Computed formation energy, density and volume per atom for crystals that contain germanium

Calculations with r2SCAN, carried out in VASP 6.6.1, provide the formation energy, density and volume per atom of the 19 crystals that contain germanium listed in the table below. The mean atomic mass requires no calculation. It is obtained from the formula of each crystal.

| crystal | structure | formation energy (eV/atom) | mean atomic mass (u) | density (g/cm³) | volume per atom (Å³) |
|---|---|---|---|---|---|
| Pt6Si2Ge | Fmmm | -0.652 | 144.36 | 15.124 | 15.851 |
| Be2GeSnBi4 | I-4 | 0.199 | 130.66 | 7.353 | 29.509 |
| In3Ge2BiTe8 | Pm | -0.081 | 122.82 | 6.587 | 30.962 |
| GeSb2Te4 | R-3m | 0.041 | 118.08 | 6.566 | 29.862 |
| Pt4Si3Ge | P2_1 | -0.633 | 117.15 | 12.563 | 15.485 |
| Pd2Pt2SiGe3 | I4mm | -0.398 | 106.12 | 11.331 | 15.552 |
| Ru2SiGe | P-3m1 | -0.420 | 75.71 | 9.647 | 13.033 |
| SiGe6Sn | P3m1 | 0.054 | 72.82 | 5.050 | 23.947 |
| ZnCu2GeSe4 | Aem2 | -0.436 | 72.62 | 5.529 | 21.811 |
| Si3Ge4Sn2C | Imm2 | 0.287 | 62.42 | 4.847 | 21.384 |
| Si4GeSn2C | Cm | 0.287 | 54.30 | 4.328 | 20.835 |
| Si3Ge2Sn3C4 | Cm | 0.508 | 52.81 | 5.313 | 16.506 |
| HfGeO4 | Cmmm | -2.802 | 52.52 | 7.984 | 10.924 |
| SiGe5P8 | Pm | 0.208 | 45.64 | 3.332 | 22.746 |
| Si10GeSn | Cm | 0.067 | 39.35 | 3.063 | 21.334 |
| AgGeBO4 | I-4 | -1.724 | 36.47 | 5.060 | 11.969 |
| HfSi2GeO8 | Pmmm | -2.689 | 36.27 | 6.369 | 9.457 |
| Si7Ge | Amm2 | 0.005 | 33.65 | 2.739 | 20.402 |
| TiGeO4 | Pnc2 | -2.583 | 30.75 | 5.251 | 9.724 |

Among these crystals, the density is highest for Pt6Si2Ge (15.124 g/cm³) and lowest for Si7Ge (2.739 g/cm³). The density and the mean atomic mass tend to increase together: crystals with a higher density mostly show a higher mean atomic mass. HfSi2GeO8 departs from this tendency: its density is higher than that of Si3Ge4Sn2C (6.369 g/cm³ against 4.847 g/cm³), yet its mean atomic mass is lower (36.27 u against 62.42 u). Since density is the mean atomic mass divided by the volume per atom, heavier atoms can be offset by a larger volume. This is the case for Si3Ge4Sn2C, whose volume per atom of 21.384 Å³ exceeds the 9.457 Å³ of HfSi2GeO8, so that Si3Ge4Sn2C is the less dense crystal. Among the 3 crystals that contain platinum, the density averages 13.006 g/cm³, whereas the remaining crystals average 5.564 g/cm³. These results do not indicate whether all of the crystals can be made. Some of them remain purely theoretical.